This table lists the ionisation energy, electron affinity and band gap of 11 films with (110) faces. All values were calculated with WC in GPAW. The structures used here are not relaxed with the same method. They were relaxed earlier with PBE.

```
crystal      crystal structure    film  ionisation energy (eV)  electron affinity (eV)  band gap (eV)
SnS2(110)                Fd-3m  10.5 Å                     6.0                    5.20            0.8
BP(110)            zinc blende   6.4 Å                     5.6                    4.96            0.6
GaP(110)           zinc blende   5.8 Å                     5.4                    4.95            0.5
SiO2(110)               C222_1  13.2 Å                     6.5                    4.90            1.6
InAs(110)          zinc blende   6.6 Å                     4.9                    4.45            0.5
CdSe(110)          zinc blende   8.8 Å                     5.8                    4.44            1.3
GaN(110)           zinc blende  11.3 Å                     5.8                    4.36            1.5
GaAs(110)          zinc blende  16.3 Å                     4.8                    4.13            0.7
InSb(110)          zinc blende  11.7 Å                     4.6                    4.09            0.5
ZnTe(110)          zinc blende   6.5 Å                     5.3                    3.54            1.7
K2BrCl(110)             P4/mmm  13.1 Å                     6.1                    1.51            4.6
```

Across the table, a larger band gap tends to go with a higher ionisation energy. ZnTe(110) and SnS2(110) are an example where the tendency fails: the band gap of ZnTe(110) is larger (1.7 eV against 0.8 eV), and still its ionisation energy, 5.3 eV, is lower than the 6.0 eV found for SnS2(110).